Table of minimum direct gap, elastic constant C44 and Debye temperature for crystals that contain chlorine

The following data cover 10 crystals that contain chlorine. For each, the table gives the minimum direct gap, elastic constant C44 and Debye temperature, calculated with PBE in ABINIT.

\begin{tabular}{lrrrr}
\hline
crystal & structure & minimum direct gap (eV) & C44 (GPa) & elastic Debye temperature (K) \\
\hline
CsRbICl & P4mm & 4.06 & 2.6 & 105 \\
Ag2ClF & P4/mmm & 2.17 & 2.8 & 128 \\
TlCl & rock salt & 2.56 & 4.3 & 114 \\
Cs2HfCl6 & Fm-3m & 4.28 & 4.7 & 112 \\
Rb2HfCl6 & Fm-3m & 4.20 & 5.9 & 131 \\
K2HfCl6 & Fm-3m & 4.12 & 6.7 & 149 \\
CsKICl & R3m & 3.80 & 8.0 & 125 \\
NaCl & rock salt & 4.96 & 12.2 & 303 \\
Li2ClF & P4/mmm & 6.60 & 29.6 & 489 \\
Li6BrClO2 & P4/mmm & 4.62 & 44.6 & 541 \\
\hline
\end{tabular}

The elastic constant C44 ranges from 2.6 GPa for CsRbICl to 44.6 GPa for Li6BrClO2. Broadly, the Debye temperature follows the elastic constant C44: a higher elastic constant C44 mostly goes with a higher Debye temperature.

Compare Cs2HfCl6 with Ag2ClF: the elastic constant C44 of Cs2HfCl6 is higher (4.7 GPa against 2.8 GPa), while its Debye temperature is lower (112 K against 128 K). This runs against the tendency. The values K2HfCl6 6.7 GPa, Rb2HfCl6 5.9 GPa, Cs2HfCl6 4.7 GPa show the elastic constant C44 decreasing steadily as one element is replaced by the next heavier member of its group.